Table of lattice parameter a and density for crystals with the rock-salt structure

Listed below are 11 crystals with the rock-salt structure together with their lattice parameter a and density. All values were calculated with PW91 using VASP 6.6.1.

| crystal | a (Å) | density (g/cm³) |
|---|---|---|
| KI | 7.185 | 2.972 |
| KBr | 6.703 | 2.625 |
| PbTe | 6.565 | 7.861 |
| LaTe | 6.489 | 6.480 |
| BaS | 6.451 | 4.192 |
| InTe | 6.294 | 6.457 |
| PbSe | 6.215 | 7.917 |
| AlCl | 6.080 | 1.845 |
| PbS | 6.005 | 7.338 |
| ScS | 5.222 | 3.592 |
| CdO | 4.776 | 7.828 |

The density cannot be told from the lattice parameter a here, since no clear relation between the two is found. AlCl and PbS are almost alike in lattice parameter a (6.080 Å, 6.005 Å) but clearly apart in density (1.845 g/cm³, 7.338 g/cm³). For KI, a lattice parameter a of 7.185 Å is calculated, which is the largest in the table. The smallest lattice parameter a is that of CdO, 4.776 Å. A steady rise in lattice parameter a is seen down the group: PbS 6.005 Å, PbSe 6.215 Å, PbTe 6.565 Å.